Crystals of space group Pmm2 and their density and mean nearest-neighbour distance

We consider here 13 crystals of space group Pmm2, whose density and mean nearest-neighbour distance were computed with LDA in VASP 6.6.1 and are listed in the table that follows. The column giving the mean atomic mass is derived from the formula, not from the calculations.

```
crystal       mean atomic mass (u)  density (g/cm³)  mean nearest-neighbour distance (Å)
AlInSbAs                      84.6              5.0                                 2.56
Al3InSb4                      85.4              4.7                                 2.67
Zr3GeO8                       39.5              6.2                                 1.95
FeCoNi2B4                     34.4              7.6                                 1.93
Ta3NbSi4                      93.5             10.1                                 2.64
Ni3Ag3Sn2                     92.1             10.3                                 2.68
AlGaIn2SbAs3                  84.1              5.3                                 2.52
Al3InAs4                      61.9              4.4                                 2.46
KScTi2O6                      27.6              3.9                                 1.93
HfTiPb2O6                     73.7              9.4                                 2.03
Al3InP4                       40.0              3.1                                 2.37
Al2In2SbAs3                   78.8              5.0                                 2.53
Hf2TiNbO8                     52.1              8.5                                 2.00
```

- In most cases, the crystal with the larger mean nearest-neighbour distance of a given pair is also the one with the higher mean atomic mass.
- The tendency does not hold for Al3InSb4 and Ta3NbSi4. Although the mean nearest-neighbour distance of Al3InSb4 is larger (2.67 Å as against 2.64 Å), its mean atomic mass of 85.4 u is lower than the 93.5 u of Ta3NbSi4.
- Down the group, the mean nearest-neighbour distance increases steadily: Al3InP4 2.37 Å, Al3InAs4 2.46 Å, Al3InSb4 2.67 Å.